## Computed values: maximum shift of a host atom, outward shift of the neighbours and gap between filled and empty levels of point defects in crystals that contain sodium

This table holds calculated maximum shift of a host atom, outward shift of the neighbours and gap between filled and empty levels for 9 point defects in crystals that contain sodium. The method was PBEsol, run in VASP.

| crystal | crystal structure | defect | max. shift of a host atom (Å) | mean outward shift of neighbours (Å) | gap between filled and empty levels (eV) |
|---|---|---|---|---|---|
| NaZnP | P4/nmm | Zn-on-Na antisite, cell of 24 atoms | 0.04 | 0.0 | 0.00 |
| Na3Sb | P6_3/mmc | Na vacancy (11-fold site), cell of 23 atoms | 0.32 | −0.1 | 0.00 |
| K4NaCl5 | Immm | K vacancy (site 2 of 2), cell of 29 atoms | 0.19 | 0.1 | 0.00 |
| Na2MoO4 | spinel | Na vacancy, cell of 27 atoms | 0.14 | 0.1 | 0.00 |
| NaAl3H6Se2O14 | R-3m | H vacancy, cell of 25 atoms | 0.21 | 0.2 | 0.55 |
| Na3Cu5O4 | Cm | Cu-on-Na antisite (10-fold site), cell of 24 atoms | 0.40 | −0.4 | 0.65 |
| Na2Zn2O3 | P2_1/c | O vacancy (6-fold site), cell of 27 atoms | 0.52 | −0.5 | 1.57 |
| K3NaS2O8 | P-3m1 | S vacancy, cell of 27 atoms | 0.37 | −0.2 | 1.72 |
| NaAs3H2O9 | P-1 | O vacancy (site 4 of 9), cell of 29 atoms | 0.46 | −0.2 | 2.02 |

6 crystals in the table contain oxygen. Their mean gap between filled and empty levels is 1.08 eV. The rest average 0.00 eV. On the whole, a crystal with a larger maximum shift of a host atom also has a larger gap between filled and empty levels. This is a tendency, not a law. The Na vacancy in Na3Sb is an exception. Its maximum shift of a host atom is larger than that of the H vacancy in NaAl3H6Se2O14 (0.32 Å against 0.21 Å). Yet its gap between filled and empty levels is smaller: 0.00 eV against 0.55 eV.